Calculated values of density and volume per atom are given for 18 crystals that contain copper. The calculations used vdW-DF3-opt1 in Quantum ESPRESSO. Unlike the other columns, the mean atomic mass comes from the formula alone.

```
crystal      structure  mean atomic mass (u)  density (g/cm³)  volume per atom (Å³)
Cu3SbTe4         I-42m                   103            6.167                  27.7
Cu2ZnSnSe4         I-4                    78            5.674                  22.9
InCd2CuS4        I-42m                    66            4.827                  22.9
Cu3SbSe4         I-42m                    79            5.827                  22.4
Cu2ZnSnS4          I-4                    55            4.639                  19.7
Cu3SbS4          I-42m                    55            4.766                  19.2
Cu4SeO           P-43m                    58            5.667                  17.1
Al7Cu            Fm-3m                    32            3.388                  15.5
TaNb2Al7Cu2         Cm                    57            6.191                  15.3
Cu8SeO3          F-43m                    53            5.856                  15.0
Al2CuPt3        P4/mmm                   117           13.907                  14.0
CuW               Pmma                   124           15.051                  13.6
Al2CuRu3        P4/mmm                    70            8.925                  13.0
Cu2O             Pn-3m                    48            6.253                  12.7
GaCu7            Fm-3m                    64            9.145                  11.7
AlCu7            Fm-3m                    59            8.399                  11.7
Cu7Si            Fm-3m                    59            8.579                  11.4
Al2Ni3Cu        P4/mmm                    49            7.115                  11.4
```

The density and the volume per atom broadly run in opposite directions: crystals with a higher density generally have a smaller volume per atom. For Cu3SbTe4 and Al7Cu the order is different: Cu3SbTe4 has the higher density (6.167 g/cm³ versus 3.388 g/cm³), while its volume per atom (27.7 Å³) is larger than that of Al7Cu (15.5 Å³). Cu3SbTe4 ends up denser than Al7Cu even with its larger volume per atom. The reason is its heavier atoms, 103 u against 32 u on average, since density is mean atomic mass over volume per atom. Averaged over the 3 crystals that contain sulfur, the density is 4.744 g/cm³. The remaining crystals average 7.743 g/cm³. Values of density range from 3.388 g/cm³ for Al7Cu to 15.051 g/cm³ for CuW. The density climbs steadily down the group: Cu3SbS4 4.766 g/cm³, Cu3SbSe4 5.827 g/cm³, Cu3SbTe4 6.167 g/cm³.